Crystals of three elements: effective hole mass and effective electron mass

We consider 9 crystals of three elements. Their effective hole mass and effective electron mass were calculated with CP2K at the PBE level and are listed below. The calculations use structures that had previously been relaxed with PBEsol. The mean atomic mass is included for reference. It is derived from the formula, not from the calculations.

```json
[
  {"crystal": "Si7SnC8", "structure": "P3m1", "mean atomic mass (u)": 25.7, "hole mass (mₑ)": 0.61, "electron mass (mₑ)": 0.39},
  {"crystal": "Sc3Al2N5", "structure": "R-3m", "mean atomic mass (u)": 25.9, "hole mass (mₑ)": 0.45, "electron mass (mₑ)": 0.33},
  {"crystal": "BPS4", "structure": "I-4", "mean atomic mass (u)": 28.3, "hole mass (mₑ)": 0.56, "electron mass (mₑ)": 1.90},
  {"crystal": "Sc4GaN5", "structure": "C2/m", "mean atomic mass (u)": 32.0, "hole mass (mₑ)": 0.44, "electron mass (mₑ)": 0.30},
  {"crystal": "ZrTiO4", "structure": "C2/m", "mean atomic mass (u)": 33.8, "hole mass (mₑ)": 2.67, "electron mass (mₑ)": 1.83},
  {"crystal": "SnSeO4", "structure": "Cmmm", "mean atomic mass (u)": 43.6, "hole mass (mₑ)": 0.66, "electron mass (mₑ)": 0.44},
  {"crystal": "Na4Br3Cl", "structure": "Pm-3m", "mean atomic mass (u)": 45.9, "hole mass (mₑ)": 1.03, "electron mass (mₑ)": 0.33},
  {"crystal": "Si2Ge3Sn", "structure": "C222", "mean atomic mass (u)": 65.5, "hole mass (mₑ)": 0.09, "electron mass (mₑ)": 0.14},
  {"crystal": "AlGa4As5", "structure": "I-4", "mean atomic mass (u)": 68.0, "hole mass (mₑ)": 0.10, "electron mass (mₑ)": 0.04}
]
```

On the whole, the crystals with the larger effective hole mass are also those with the larger effective electron mass. Not every pair follows this pattern. For Na4Br3Cl the effective hole mass is 1.03 mₑ and for BPS4 it is 0.56 mₑ, so Na4Br3Cl has the larger effective hole mass, yet the effective electron mass of Na4Br3Cl, 0.33 mₑ, is smaller than the 1.90 mₑ of BPS4.